Substitution energy, distance to the site's neighbours and change in volume per atom in point defects in crystals that contain rhodium from calculations

For 9 point defects in crystals that contain rhodium, the substitution energy, distance to the site's neighbours and change in volume per atom were calculated with r2SCAN. The calculations were done in VASP. The table shows the results.

```
crystal	crystal structure	defect	substitution energy (eV)	mean distance to neighbours (Å)	change in volume (%)
LaRh3B	Pm-3m	P-doped, cell of 40 atoms	-0.7	2.24	1.954
Rh3Pb2S2	R-3m	Cl-doped, cell of 28 atoms	0.4	2.47	0.786
BaRh2As2	I4/mmm	Al-doped, cell of 25 atoms	0.3	2.43	0.446
BaRh2	cubic Laves	Rb-doped, cell of 24 atoms	2.4	3.33	0.168
AlRh3	P6_3/mmc	Ga-doped, cell of 24 atoms	0.7	2.69	0.140
Rh2Bi	antifluorite	Pb-doped, cell of 24 atoms	0.5	2.68	-0.028
Al4RhRu3	Im-3m	Ni-doped, cell of 32 atoms	0.7	2.57	-0.608
Rh	fcc	Ni-doped, cell of 27 atoms	0.3	2.67	-0.710
HfRh3	Cu3Au type	Ti-doped, cell of 32 atoms	0.6	2.72	-0.786
```

The substitution energy and the distance to the site's neighbours seem to rise together. There may be exceptions to this. Comparing Ni-doped Al4RhRu3 and Pb-doped Rh2Bi shows an exception. The substitution energy is higher for Ni-doped Al4RhRu3 (0.7 eV) than for Pb-doped Rh2Bi (0.5 eV). The distance to the site's neighbours, however, is smaller for Ni-doped Al4RhRu3 (2.57 Å) than for Pb-doped Rh2Bi (2.68 Å). Rb-doped BaRh2 has a substitution energy of 2.4 eV. This is the highest substitution energy in the table. P-doped LaRh3B has the lowest substitution energy, at -0.7 eV.